Listed here are 17 point defects in crystals that contain indium together with their distance to the site's neighbours and change in volume per atom, each obtained from a PBEsol calculation in VASP 6.6.1.

```
crystal      crystal structure                                             defect  mean distance to neighbours (Å)  change in volume (%)
InN                   wurtzite    25% C, −1.5% biaxial strain in the (0001) plane                           2.1953                 2.048
ScAlIn2O6                   R3                         Ge-doped, cell of 40 atoms                           1.9491                 1.530
InAlSb2                    R3m  25% Sn, +0.75% biaxial strain in the (0001) plane                           2.8743                 1.284
Al5InSb3As3               P3m1                         Pb-doped, cell of 48 atoms                           2.7576                 0.988
InP                zinc blende                         Sn-doped, cell of 32 atoms                           2.5871                 0.973
Al2Ga3InSb6               P3m1                                             25% Hg                           2.7670                 0.794
Al2Ga3InP6                Pmm2                                            16.7% S                           2.3816                 0.241
MgInBr3                   Pnma                                           4.17% Te                           2.8707                 0.100
InAgAsCl            I2_12_12_1                         Hg-doped, cell of 32 atoms                           2.8348                -0.012
InAs                     I-4m2    6.25% Cd, −3% biaxial strain in the (001) plane                           2.5938                -0.131
AlIn3As3P                 P3m1                         Cd-doped, cell of 32 atoms                           2.5557                -0.267
In2Pt             antifluorite                         Ir-doped, cell of 24 atoms                           2.7314                -0.268
In2Ag9Au                P4/mmm                         Cd-doped, cell of 24 atoms                           2.9118                -0.327
Al2In2Sb3As               Pmm2                         Cd-doped, cell of 32 atoms                           2.7099                -0.372
GaIn4As5                   R3m                          P-doped, cell of 40 atoms                           2.5116                -0.525
GaInP2                    P3m1                         Mg-doped, cell of 32 atoms                           2.4809                -0.536
GaInSb2                   P3m1                                           12.5% Se                           2.6865                -0.691
```

The change in volume per atom is largest for InN with 25% C and smallest for GaInSb2 with 12.5% Se, with values of 2.048 % and -0.691 %. In this table, the change in volume per atom and the distance to the site's neighbours show no clear relation to each other.